The table lists 13 crystals of two elements with their maximum zone-centre phonon frequency without LO shift, formation energy and volume per atom. We calculated these values with rSCAN, using VASP 6.6.1.

```
crystal             max. phonon at Γ, no LO shift (cm⁻¹)  formation energy (eV/atom)  volume per atom (Å³)
AlN (wurtzite)                                     746.7                     -1.7119                10.342
SnC (zinc blende)                                  566.0                      0.6996                16.059
HfN (rock salt)                                    504.5                     -2.0106                11.444
InN (zinc blende)                                  466.5                     -0.1116                15.599
SiGe3 (P3m1)                                       400.6                      0.0314                22.159
NiSi2 (fluorite)                                   330.4                     -0.3286                12.991
ScN (rock salt)                                    319.1                     -2.2267                11.419
GaAs (wurtzite)                                    284.5                     -0.4493                22.778
InN (rock salt)                                    276.4                      0.0541                12.533
Ge3Pb (P3m1)                                       253.5                      0.2170                27.364
TaNb (CsCl type)                                   190.3                      0.0074                18.127
ZnTe (zinc blende)                                 175.2                     -0.5604                28.647
InSb (zinc blende)                                 172.7                     -0.2399                35.307
```

The maximum zone-centre phonon frequency without LO shift spans from 172.7 cm⁻¹ for InSb to 746.7 cm⁻¹ for AlN. We observe an inverse trend between the maximum zone-centre phonon frequency without LO shift and the volume per atom. Exceptions may occur. Compare SnC with ScN. The maximum zone-centre phonon frequency without LO shift is higher for SnC (566.0 cm⁻¹ against 319.1 cm⁻¹). The volume per atom is larger for SnC (16.059 Å³ against 11.419 Å³). SiGe3 and InN (rock salt) form one more exception. The higher maximum zone-centre phonon frequency without LO shift belongs to SiGe3 (400.6 cm⁻¹, compared with 276.4 cm⁻¹ for InN (rock salt)). The volume per atom of SiGe3, at 22.159 Å³, is larger than the 12.533 Å³ found for InN (rock salt). Averaged over the 5 crystals that contain nitrogen, the maximum zone-centre phonon frequency without LO shift is 462.6 cm⁻¹. The other crystals give a mean of 296.6 cm⁻¹.